UPET calculations at the PET-OMat-S level gave the substitution energy and change in volume per atom of the 9 point defects in crystals that contain silicon listed here.

```
crystal      crystal structure                      defect  substitution energy (eV)  change in volume (%)
SiSn3O8                   Cmmm  In-doped, cell of 24 atoms                      1.83                 1.381
Si4SnC5                   P3m1  Sc-doped, cell of 40 atoms                     -1.36                -0.429
Si3Ge2Sn2C3               P3m1  Sb-doped, cell of 30 atoms                      1.23                 0.447
Cr2MoSi6                  C222   V-doped, cell of 36 atoms                     -0.32                -0.734
Si7Ge3                     R3m  Sn-doped, cell of 30 atoms                      0.47                 1.635
Si3Ge3N8                    Cc   B-doped, cell of 28 atoms                      0.16                -4.219
NiPtSi2                   P4mm  Ag-doped, cell of 32 atoms                      2.14                 0.596
SiGe5                     P3m1  Al-doped, cell of 24 atoms                      0.17                 0.935
Si3Ge                   Pmc2_1  Ga-doped, cell of 32 atoms                      0.32                 0.256
```

The change in volume per atom ranges from -4.219 % for B-doped Si3Ge3N8 to 1.635 % for Sn-doped Si7Ge3. Change in volume per atom and substitution energy mostly rise together here. Compare Sn-doped Si7Ge3 and Ag-doped NiPtSi2: the change in volume per atom is 1.635 % against 0.596 %, the substitution energy 0.47 eV against 2.14 eV, so Sn-doped Si7Ge3 combines a larger change in volume per atom with a substitution energy that is lower. All defects are neutral. Their energies refer to exchange of atoms with the pure elements.